Calculated values of distance to the site's neighbours and substitution energy for 14 carbon-doped crystals that contain nitrogen follow. Method: PBE. Program: VASP.

| crystal | crystal structure | defect | mean distance to neighbours (Å) | substitution energy (eV) |
|---|---|---|---|---|
| ZnSiN2 | R3m | C-doped, cell of 28 atoms | 1.74 | 3.180 |
| GaAlN2 | R3m | C-doped, cell of 28 atoms | 1.96 | 3.806 |
| AlGa2N3 | P3m1 | C-doped, cell of 24 atoms | 1.98 | 4.116 |
| Zn3BN3 | P4/mmm | C-doped, cell of 28 atoms | 2.11 | 1.794 |
| Hf2SN2 | P6_3/mmc | C-doped, cell of 30 atoms | 2.17 | 3.862 |
| Ti2NCl | P-6m2 | C-doped, cell of 36 atoms | 2.19 | 1.609 |
| Zr3Sn3N8 | R-3m | C-doped, cell of 28 atoms | 2.23 | 3.188 |
| In2PN | P3m1 | C-doped, cell of 36 atoms | 2.25 | 1.624 |
| Sc5AlN6 | C2/m | C-doped, cell of 24 atoms | 2.27 | 3.789 |
| HfWN2 | P-6m2 | C-doped, cell of 36 atoms | 2.28 | 0.352 |
| Sc3InN4 | P4/mmm | C-doped, cell of 32 atoms | 2.29 | 3.738 |
| Sc4InN5 | C2/m | C-doped, cell of 30 atoms | 2.29 | 3.554 |
| Sc5InN6 | P2/m | C-doped, cell of 24 atoms | 2.29 | 3.684 |
| Hf3N4 | I-43d | C-doped, cell of 28 atoms | 2.42 | 3.182 |

In this set, the distance to the site's neighbours is no guide to the substitution energy. Similar distance to the site's neighbours, different substitution energy: C-doped HfWN2 with 2.28 Å and 0.352 eV, C-doped Sc5InN6 with 2.29 Å and 3.684 eV. C-doped ZnSiN2 sits at the bottom in distance to the site's neighbours with 1.74 Å. C-doped Hf3N4 sits at the top with 2.42 Å. All defects are taken as neutral, with energies for atoms exchanged with the pure elements.